Let's start with the table. It has 12 crystals that contain copper, and the bulk modulus and minimum optical phonon frequency for each come from calculations with PET-OMat-S in UPET 0.3.1.

| crystal | structure | bulk modulus (GPa) | min. optical phonon at Γ (cm⁻¹) |
|---|---|---|---|
| NiCu2Ru | Cm | 184 | 104.75 |
| Al4CoNi2Cu | Pmmm | 150 | 109.52 |
| Al4NiCu2Ru | Pmmm | 148 | 107.62 |
| InCo2CuO4 | C2/m | 148 | 20.91 |
| In2Ni3Cu3 | Pmm2 | 136 | 94.17 |
| NiCu3Ag2 | C2/m | 128 | 88.27 |
| CuAgPtSn | F-43m | 121 | 91.44 |
| NiCuAuSn | Pmm2 | 117 | 47.46 |
| Al6CuRu | P-6m2 | 112 | 81.56 |
| Fe6CuSn4 | R-3m | 91 | −90.69 |
| MgCu5S6 | Cm | 75 | 61.56 |
| Cu3Ag3Bi2 | Pmm2 | 74 | 44.15 |

If you sort by bulk modulus, you'll see that the minimum optical phonon frequency mostly goes up along with it, so a higher bulk modulus tends to come with a higher minimum optical phonon frequency. Not every crystal fits, though. InCo2CuO4 has a bulk modulus of 148 GPa against 112 GPa for Al6CuRu, but its minimum optical phonon frequency, at 20.91 cm⁻¹, is lower than the 81.56 cm⁻¹ of Al6CuRu. Averaged over the 6 crystals that contain nickel, the bulk modulus is 144 GPa, while the others come to 104 GPa. The table lists imaginary phonon frequencies as negative numbers. So wherever a negative value shows up, the structure is not stable in this form.